**Comparing change in volume per atom and distance to the site's neighbours in oxygen-doped crystals**

The table below collects the change in volume per atom and distance to the site's neighbours for 14 oxygen-doped crystals, computed with PBE+D3(BJ) in VASP.

| crystal | crystal structure | defect | change in volume (%) | mean distance to neighbours (Å) |
|---|---|---|---|---|
| ZrNCl | R-3m | O-doped, cell of 24 atoms | −0.9 | 2.398 |
| WMoP2Cl2 | P3m1 | O-doped, cell of 24 atoms | −1.2 | 2.044 |
| Ge3N4 | P6_3/m | O-doped, cell of 28 atoms | 2.0 | 1.947 |
| Si3N4 | P6_3/m | O-doped, cell of 28 atoms | 0.7 | 1.804 |
| B3PN2 | R32 | O-doped, cell of 36 atoms | −0.4 | 1.474 |
| SnS2 | P6_3mc | O-doped, cell of 24 atoms | −1.6 | 2.205 |
| GaBPN | P-6m2 | O-doped, cell of 36 atoms | −3.6 | 1.915 |
| AlN | rock salt | O-doped, cell of 32 atoms | 2.1 | 2.088 |
| AsPN2F4 | Cm | O-doped, cell of 24 atoms | 2.4 | 1.840 |
| SiC | Cmmm | O-doped, cell of 28 atoms | −0.9 | 1.495 |
| InAlN2 | P3m1 | O-doped, cell of 48 atoms | 0.6 | 2.274 |
| SiS2 | Ibam | O-doped, cell of 36 atoms | −1.0 | 1.681 |
| ZrHfSe3S3 | Pm | O-doped, cell of 32 atoms | −0.4 | 2.464 |
| BiTeCl | P6_3mc | O-doped, cell of 24 atoms | −2.4 | 2.318 |

Nothing in the table has a distance to the site's neighbours above that of O-doped ZrHfSe3S3, 2.464 Å, or below that of O-doped B3PN2, 1.474 Å. Here the change in volume per atom doesn't say much about the distance to the site's neighbours, and the two don't line up in any clear way. If we take just the 3 crystals that contain silicon, their distance to the site's neighbours averages 1.660 Å, against 2.088 Å for the other crystals.